The table below lists the distance to the site's neighbours and change in volume per atom of 10 point defects in crystals that contain silicon, as calculated with PBE in VASP 6.6.1.

```
crystal,crystal structure,defect,mean distance to neighbours (Å),change in volume (%)
Si5Sn,P3m1,"Co-doped, cell of 24 atoms",2.22,-2.278
SiSn2Pb,Pmm2,6.25% In,2.86,-0.247
WMoSi4,P2,4.17% P,2.63,0.108
TiPtSi,I-4m2,"6.25% Ta, −0.8% biaxial strain in the (001) plane",2.56,0.253
Si2C,C2/m,4.17% As,2.11,0.985
VCoSi,half-Heusler,12.5% Ti,2.40,1.009
Si11Sn,P3m1,"Sb-doped, cell of 48 atoms",2.60,1.105
IrSi,Pnma,"As-doped, cell of 32 atoms",2.63,1.336
Si3SnO8,Immm,8.33% Ga,1.98,1.971
Cu2HgSiSe4,I-4,"Bi-doped, cell of 32 atoms",2.77,3.577
```

Within this table, the change in volume per atom and the distance to the site's neighbours show no clear relation to each other. The largest distance to the site's neighbours in the table belongs to SiSn2Pb with 6.25% In (2.86 Å), the smallest to Si3SnO8 with 8.33% Ga (1.98 Å).